**Results for sheets that contain sulfur: electron affinity and ionisation energy**

Using the unnamed code at the PBE+D3(BJ) level, we calculated the electron affinity and ionisation energy of 11 sheets that contain sulfur. The results are tabulated below.

| crystal | form | electron affinity (eV) | ionisation energy (eV) |
|---|---|---|---|
| Zr3SnS8 | single layer | 6.455 | 6.5 |
| TiSnS4 | single layer | 6.307 | 6.3 |
| ZrHfS4 | 2 layers | 5.308 | 6.3 |
| BiSbS3 | 3 layers | 5.182 | 5.8 |
| HfSeS | single layer | 4.980 | 5.7 |
| Hf4PtSe2S8 | single layer | 4.967 | 5.8 |
| Li3AlGa2S6 | 3 layers | 4.619 | 6.7 |
| In2SeS | single layer | 4.426 | 6.2 |
| MoS2 | 3 layers | 4.305 | 5.3 |
| WMoSe2S2 | 3 layers | 4.065 | 5.0 |
| MgAu2SiS4 | single layer | 3.420 | 5.3 |

The electron affinity ranges from 3.420 eV for MgAu2SiS4 to 6.455 eV for Zr3SnS8. On the whole, the electron affinity tends to rise with the ionisation energy.

Compare Li3AlGa2S6 with BiSbS3: the former has the higher ionisation energy, at 6.7 eV against 5.8 eV, but its electron affinity of 4.619 eV is smaller than the 5.182 eV of BiSbS3. Another such case is In2SeS. Its ionisation energy is higher than that of HfSeS (6.2 eV and 5.7 eV respectively), yet its electron affinity is smaller (4.426 eV as opposed to 4.980 eV).